The following table summarises band gaps for 14 crystals of 5 elements. The values were computed in VASP at the G0W0@PBE level. Prior to these calculations, the structures had been relaxed with PBEsol. Unlike the other values, the mean atomic mass was not calculated but taken from the formula.

\begin{tabular}{lrrr}
\hline
crystal & structure & mean atomic mass (u) & band gap (eV) \\
\hline
Al2GaInSb2As2 & Fmm2 & 78.98 & 0.828 \\
Ga5InSbAs2P3 & Pm & 69.00 & 0.963 \\
AlGa3SbAs2P & Pm & 67.34 & 1.078 \\
AlGa2InAsP3 & Pm & 56.14 & 1.662 \\
NaLiVBiO6 & R3 & 38.58 & 2.254 \\
YScAlInN4 & Pmm2 & 41.46 & 2.397 \\
KNaTaNbO6 & F-43m & 43.19 & 3.022 \\
BaSrHfPbO6 & F-43m & 70.66 & 3.512 \\
ScAlGaBiO6 & R3 & 44.66 & 4.270 \\
ZrTiSi2N4O2 & P1 & 28.33 & 4.561 \\
BaSrTiSnO6 & Pmm2 & 48.75 & 4.568 \\
KSrGeO3F & P-6m2 & 38.05 & 5.175 \\
LaScAlGaO6 & R3 & 37.66 & 6.785 \\
KPH2SO3 & Cm & 19.02 & 7.348 \\
\hline
\end{tabular}

For KPH2SO3, a band gap of 7.348 eV is obtained, the largest in the table. The smallest, 0.828 eV, is obtained for Al2GaInSb2As2. The band gap and the mean atomic mass tend to move in opposite directions, a larger band gap usually being accompanied by a lower mean atomic mass.

An exception is seen for BaSrTiSnO6 and NaLiVBiO6: BaSrTiSnO6 has the larger band gap of the two (4.568 eV against 2.254 eV), yet its mean atomic mass is higher (48.75 u against 38.58 u). A further exception is found for BaSrHfPbO6 and AlGa2InAsP3: BaSrHfPbO6 has the larger band gap (3.512 eV against 1.662 eV), yet its mean atomic mass is higher (70.66 u against 56.14 u). A mean band gap of 1.133 eV is obtained for the 4 crystals that contain arsenic, compared with 4.389 eV for the rest.